We calculated the change in volume per atom, maximum gap near the Fermi level and distance to the site's neighbours of 12 point defects in crystals that contain gallium with PBE+D3(BJ), using the unnamed code, and collect the results here.

```
crystal,crystal structure,defect,change in volume (%),max. gap near the Fermi level (eV),mean distance to neighbours (Å)
Ga2TeSe,R3m,"7.69% As, −0.5% biaxial strain in the (0001) plane",-1.266,0.22,2.4680
Ga3InTeSe3,P3m1,"S-doped, cell of 32 atoms",-0.659,0.24,2.4205
GaIn3Se4,Cm,"Cd-doped, +1% biaxial strain in the (10-10) plane, cell of 32 atoms",0.980,0.25,2.6813
Ga3InTe2Se2,P3m1,11.1% Sn,0.105,0.27,2.6784
GaInTeSe,R3m,6.25% Si,-0.278,0.33,2.5988
Ga3InSe3S,P3m1,3.7% Cd,0.108,0.34,2.6124
Ga4TeSe3,P3m1,3.7% Cl,0.070,0.35,2.5848
Ga4Te2SeS,P3m1,"Si-doped, cell of 32 atoms",-0.372,0.39,2.5412
Ga3InSe4,P3m1,"Cd-doped, cell of 32 atoms",-1.153,0.42,2.6148
GaSe,P-6m2,2.78% Ge,0.252,0.49,2.5298
GaInS2,R3m,"Cd-doped, cell of 28 atoms",-0.990,0.70,2.5415
Ga8Se7S,Cm,"Al-doped, cell of 32 atoms",0.009,0.94,2.3979
```

In this table, Al-doped Ga8Se7S has the largest maximum gap near the Fermi level, at 0.94 eV, and Ga2TeSe with 7.69% As the smallest, at 0.22 eV. Sorting the crystals by distance to the site's neighbours does not put them in any recognizable order of maximum gap near the Fermi level.

Crystals that contain sulfur, 4 in this table, average 0.59 eV in maximum gap near the Fermi level, while the others average 0.32 eV. For Si-doped Ga4Te2SeS and Cd-doped GaInS2, the distance to the site's neighbours hardly differs (2.5412 Å against 2.5415 Å), whereas the maximum gap near the Fermi level does (0.39 eV against 0.70 eV).